**Calculated Poisson's ratio, elastic constant C11 and lattice parameter a of crystals of space group I4/mmm that contain nitrogen**

The following table contains calculated Poisson's ratio, elastic constant C11 and lattice parameter a for 10 crystals of space group I4/mmm that contain nitrogen. The calculations were done with SevenNet-0 in SevenNet 0.13.0.

```
crystal     Poisson's ratio  C11 (GPa)  a (Å)
HfTi2N3                0.31      473.2  3.093
Hf2Nb3N5               0.34      401.6  3.150
Sc3In2N5               0.28      333.4  3.240
Zr3Hf2N5               0.34      394.1  3.241
Zr2HfN3                0.33      392.0  3.246
Zr4CrC2N3              0.28      347.6  3.255
Zr4TiC2N3              0.27      384.3  3.256
Y4AlN5                 0.25      283.9  3.418
Sr2TiN2F2              0.30      210.2  4.014
Sr2TiN2Cl2             0.23      163.4  4.070
```

The lowest elastic constant C11 in this set is that of Sr2TiN2Cl2 (163.4 GPa), and the highest is that of HfTi2N3 (473.2 GPa). The elastic constant C11 and the lattice parameter a mostly move in opposite directions in this table: a higher elastic constant C11 usually goes with a smaller lattice parameter a.

For Zr2HfN3 and Sc3In2N5, the trend is reversed: Zr2HfN3 has the higher elastic constant C11 of the two (392.0 GPa and 333.4 GPa), but the lattice parameter a of Zr2HfN3 (3.246 Å) is larger than that of Sc3In2N5 (3.240 Å). Of the crystals in the table, 4 contain hafnium. Their mean elastic constant C11 is 415.2 GPa, while that of the others is 287.1 GPa.